### Films that contain gallium and their electron affinity, ionisation energy and minimum direct gap

Calculations with HSE06@PBE, carried out in GPAW 26.7.0, yielded the electron affinity, ionisation energy and minimum direct gap of the 17 films that contain gallium shown in the table. Prior to these calculations, the structures were relaxed with r2SCAN.

| crystal | crystal structure | film | electron affinity (eV) | ionisation energy (eV) | minimum direct gap (eV) |
|---|---|---|---|---|---|
| GaTlTe2(100) | I4/mcm | 12.5 Å | 4.553 | 5.7 | 1.1 |
| Al4GaAs5(010) | Cm | 8.0 Å | 3.854 | 5.7 | 2.1 |
| Al4GaSb5(010) | Imm2 | 10.9 Å | 3.934 | 5.0 | 1.8 |
| GaAs(110) | zinc blende | 16.0 Å | 3.739 | 5.2 | 1.6 |
| Ga2O3(100) | C2/m | 6.0 Å | 4.419 | 8.3 | 3.9 |
| Ga6As5P(010) | Cm | 17.9 Å | 3.774 | 5.3 | 1.7 |
| GaAlSb2(010) | Pmc2_1 | 7.5 Å | 3.683 | 5.0 | 1.4 |
| GaAgO2(11-20) | R-3m | 6.0 Å | 4.294 | 6.4 | 2.1 |
| Al2GaAs2P(11-20) | P3m1 | 5.9 Å | 4.710 | 5.8 | 1.2 |
| AlGaS3(010) | Cc | 6.4 Å | 3.407 | 6.7 | 3.3 |
| AlGa3P2N2(010) | Cm | 8.8 Å | 3.652 | 6.0 | 2.5 |
| AlGa4As5(11-20) | R3m | 4.0 Å | 3.379 | 5.7 | 2.5 |
| AlGaInAs3(11-20) | P3m1 | 8.3 Å | 3.688 | 5.5 | 1.9 |
| AlGa2N3(100) | Imm2 | 9.5 Å | 3.370 | 6.6 | 3.3 |
| Ga3As2P(010) | Imm2 | 17.8 Å | 3.806 | 5.3 | 1.9 |
| CsGaS2(001) | C2/c | 8.3 Å | 2.303 | 6.1 | 3.8 |
| AlGa5N6(10-10) | P31m | 14.3 Å | 3.405 | 6.8 | 3.3 |

A higher ionisation energy is in general accompanied by a larger minimum direct gap. An exception is formed by Al2GaAs2P(11-20) and Ga3As2P(010): Al2GaAs2P(11-20) has the higher ionisation energy (5.8 eV against 5.3 eV), yet its minimum direct gap is smaller (1.2 eV against 1.9 eV). Although the ionisation energy is almost equal for Al2GaAs2P(11-20) (5.8 eV) and AlGa4As5(11-20) (5.7 eV), the minimum direct gap differs markedly, being 1.2 eV and 2.5 eV respectively. The 3 crystals that contain nitrogen have a mean minimum direct gap of 3.0 eV, against 2.2 eV for the remaining ones.